Crystals that contain oxygen compared by minimum optical phonon frequency, density and mean nearest-neighbour distance

The table below lists the minimum optical phonon frequency, density and mean nearest-neighbour distance of 10 crystals that contain oxygen. All values were calculated with r2SCAN+D3(BJ) in the unnamed plane-wave code.

| crystal | structure | min. optical phonon at Γ (cm⁻¹) | density (g/cm³) | mean nearest-neighbour distance (Å) |
|---|---|---|---|---|
| PH20C20S12O4F6 | P-1 | 36.29 | 1.93 | 1.3259 |
| Sc2ZnSiO6 | I4/m | -301.55 | 4.84 | 1.8468 |
| HfGeO4 | Cmmm | 133.42 | 8.01 | 1.9271 |
| MgZnO2 | Pmc2_1 | 98.41 | 4.33 | 1.9572 |
| Ba2TiSiO6 | Fm-3m | 128.53 | 6.38 | 2.0482 |
| Zr3HfO8 | P-42m | 94.17 | 7.21 | 2.0654 |
| Sr2ScTaO6 | C2/c | -57.71 | 6.36 | 2.1155 |
| LiTaO3 | cubic perovskite | -226.37 | 6.49 | 2.1237 |
| NaTaO2 | P6_3/mmc | 62.60 | 9.17 | 2.1814 |
| PaYO4 | I4_1/amd | 139.86 | 8.32 | 2.2971 |

As a general tendency, the density is higher where the mean nearest-neighbour distance is larger. Here is one case that does not fit: the mean nearest-neighbour distance is 2.1155 Å for Sr2ScTaO6 and 1.9271 Å for HfGeO4, while the density is 6.36 g/cm³ for Sr2ScTaO6 and 8.01 g/cm³ for HfGeO4, so Sr2ScTaO6 has the lower density of the two. The density runs from 1.93 g/cm³ for PH20C20S12O4F6 up to 9.17 g/cm³ for NaTaO2. HfGeO4 and MgZnO2 are close in mean nearest-neighbour distance, 1.9271 Å against 1.9572 Å, yet they differ clearly in density, 8.01 g/cm³ against 4.33 g/cm³. Here is how to read a negative phonon frequency in this table: it is an imaginary frequency written with a minus sign. A structure with such a frequency is not stable in this form.